UPET calculations with PET-OMAD-S+D3(BJ) supplied the distance to the site's neighbours and change in volume per atom of the 9 point defects in crystals that contain tin tabulated below.

| crystal | crystal structure | defect | mean distance to neighbours (Å) | change in volume (%) |
|---|---|---|---|---|
| ZnSnO3 | R3c | Ga-doped, cell of 40 atoms | 2.01 | -1.35 |
| TiSnS4 | P-3m1 | P-doped, −1.2% biaxial strain in the (0001) plane, cell of 24 atoms | 2.45 | -1.10 |
| ZnSnP2 | I-42d | Cu-doped, cell of 32 atoms | 2.23 | -0.99 |
| MgSnSeS | R3m | Ag-doped, cell of 28 atoms | 2.74 | -0.49 |
| Cu2ZnSnSe4 | I-4 | Li-doped, cell of 32 atoms | 2.41 | 0.48 |
| GeSn3O8 | Pmmm | Sb-doped, cell of 24 atoms | 1.99 | 0.50 |
| ScAuSn | half-Heusler | 12.5% Y | 2.81 | 1.40 |
| SnO2 | Cmmm | Bi-doped, +1% biaxial strain in the (110) plane, cell of 24 atoms | 2.18 | 1.50 |
| Cu2ZnSnS4 | I-42m | In-doped, cell of 32 atoms | 2.47 | 2.15 |

In-doped Cu2ZnSnS4 shows the largest change in volume per atom in the table (2.15 %), while Ga-doped ZnSnO3 shows the smallest (-1.35 %). The change in volume per atom gives little guide to the distance to the site's neighbours here.